## Mean nearest-neighbour distance, density and band gap of crystals of space group P-42_1m that contain oxygen

This table gathers calculated mean nearest-neighbour distance, density and band gap for 10 crystals of space group P-42_1m that contain oxygen. The calculations were done in VASP with r2SCAN.

```
crystal     mean nearest-neighbour distance (Å)  density (g/cm³)  band gap (eV)
MgAs2O6                                  1.7837            5.118            0.8
Ba2MgGe2O7                               1.9247            4.722            4.4
TiRuO4                                   1.9323            5.625            0.0
RuWO4                                    1.9340            8.859            0.3
HfVO4                                    1.9472            7.341            0.0
Ba2CdGe2O7                               1.9512            5.133            3.5
HfTiO4                                   1.9777            7.041            2.7
TaWO4                                    1.9953           10.291            0.0
HfTaO4                                   2.0355            9.661            0.0
HfNbO4                                   2.0430            7.638            0.0
```

As a rule of thumb for this table, the band gap is smaller in crystals whose density is higher. RuWO4 and TiRuO4 go against this. Although RuWO4 has the higher density of the two, 8.859 g/cm³ against 5.625 g/cm³, its band gap is larger, 0.3 eV against 0.0 eV. MgAs2O6 and Ba2CdGe2O7 have nearly the same density (5.118 g/cm³ and 5.133 g/cm³) but clearly different band gaps: 0.8 eV and 3.5 eV.